Listed here are 11 crystals that contain caesium together with their band gaps. The values were computed with HSE03 in VASP. The crystal structures had been relaxed beforehand with a different method, PBEsol. Unlike the other columns, the mean atomic mass was not calculated but derived from the formula.

| crystal | structure | band gap (eV) | mean atomic mass (u) |
|---|---|---|---|
| Cs2SnPbBr6 | P4/mmm | 1.1 | 107.12 |
| Cs2Pb2Br3Cl3 | P-4m2 | 2.2 | 102.63 |
| Cs3KPb2O6 | Pm | 2.6 | 79.02 |
| Cs3RbCuIrC4 | P3m1 | 1.3 | 78.80 |
| Cs2Rb2CuIrC4 | P3m1 | 1.2 | 74.06 |
| Cs2PdCl6 | Fm-3m | 2.3 | 64.99 |
| CsRbSnCl6 | F-43m | 3.6 | 61.09 |
| CsCuO2 | Cmcm | 2.7 | 57.11 |
| CsVMo2O8 | P-3m1 | 0.0 | 41.98 |
| Cs2AlInH6 | Fm-3m | 0.7 | 41.37 |
| Cs2LiAlH6 | Fm-3m | 3.0 | 30.58 |

No clear connection between the mean atomic mass and the band gap is apparent in these data. The band gap ranges from 0.0 eV for CsVMo2O8 to 3.6 eV for CsRbSnCl6. A mean band gap of 2.7 eV is found for the 3 crystals that contain chlorine, and one of 1.6 eV for the others.